## Results for crystals that contain scandium: effective electron mass, density, effective hole mass and band gap

The table lists the effective electron mass, density, effective hole mass and band gap of 15 crystals that contain scandium. All values were calculated with PBEsol in the unnamed plane-wave code.

```
crystal           structure  electron mass (mₑ)  density (g/cm³)  hole mass (mₑ)  band gap (eV)
ScInC3N6                R3c                 1.0              3.1            1.16          2.699
LaSc2S4I             P4/mmm                 0.8              3.4            0.61          0.688
ScAlN2                P-6m2                 0.5              3.6            0.38          1.677
YSc4BN6                P3m1                 0.4              3.7            2.76          0.990
Sc2AlGa2N5            I-4m2                 0.3              4.4            1.04          2.194
YScAl2O6               Imm2                 1.4              4.8            1.14          3.866
Sc3Al3Ga3In2BN12         P3                 0.2              4.9            0.77          1.716
Sc4InN5                I4/m                 0.6              5.3            0.44          0.924
LaScAl2O6            P4/nbm                 0.8              5.5            2.11          2.796
Sc3InN4                Cmmm                 0.3              5.5            0.43          0.704
Sc4Ga3N7               C2/m                 0.4              5.5            0.52          0.605
Y3Sc2GaN6              C2/m                 0.2              5.6            0.42          0.375
LaScIn2O6             P-6m2                 0.3              5.8            0.90          1.085
LuYSc2O6               Imm2                 0.6              6.1            1.07          3.390
La2ScInO6               R-3                 2.8              6.6            1.28          4.315
```

The density of La2ScInO6 is 6.6 g/cm³, the highest in the table. The density of ScInC3N6 is 3.1 g/cm³, the lowest. No clear link between the density and the effective electron mass can be seen here.